## Mean nearest-neighbour distance, effective electron mass, density and minimum direct gap of crystals that contain aluminium

For this exercise I calculated the mean nearest-neighbour distance, effective electron mass, density and minimum direct gap of 9 crystals that contain aluminium with PBEsol, running VASP, and collected the results in the table below.

\begin{tabular}{lrrrrr}
\hline
crystal & structure & mean nearest-neighbour distance (Å) & electron mass (mₑ) & density (g/cm³) & minimum direct gap (eV) \\
\hline
AlIn2N3 & Imm2 & 1.98 & 0.09 & 6.1 & 0.54 \\
Al4GaAs5 & Cm & 2.46 & 0.09 & 4.0 & 1.56 \\
Al6Sb3As2P & Cm & 2.48 & 0.11 & 3.8 & 0.40 \\
AlAuSeS & I2\_12\_12\_1 & 2.35 & 0.12 & 6.3 & 0.61 \\
AlCuSeS & P-4 & 2.32 & 0.16 & 4.3 & 1.38 \\
ScAlGaN3 & Cm & 1.93 & 0.27 & 4.2 & 2.92 \\
Al4GaAs2P3 & R3m & 2.39 & 0.33 & 3.3 & 1.62 \\
Al5C3N & P6\_3mc & 1.93 & 0.34 & 3.0 & 1.49 \\
Al2GaBN4 & I-4 & 1.73 & 0.47 & 4.2 & 2.99 \\
\hline
\end{tabular}

No crystal in the table has a minimum direct gap above that of Al2GaBN4 (2.99 eV) or below that of Al6Sb3As2P (0.40 eV). As a rule, where the effective electron mass is larger, the minimum direct gap is larger too. Not every pair fits. The minimum direct gap of AlAuSeS is smaller than that of Al4GaAs5 (0.61 eV against 1.56 eV), although the effective electron mass of AlAuSeS is larger (0.12 mₑ against 0.09 mₑ). I split the table into the 4 crystals that contain gallium and the remaining ones. Their mean minimum direct gaps are 2.27 eV and 0.88 eV.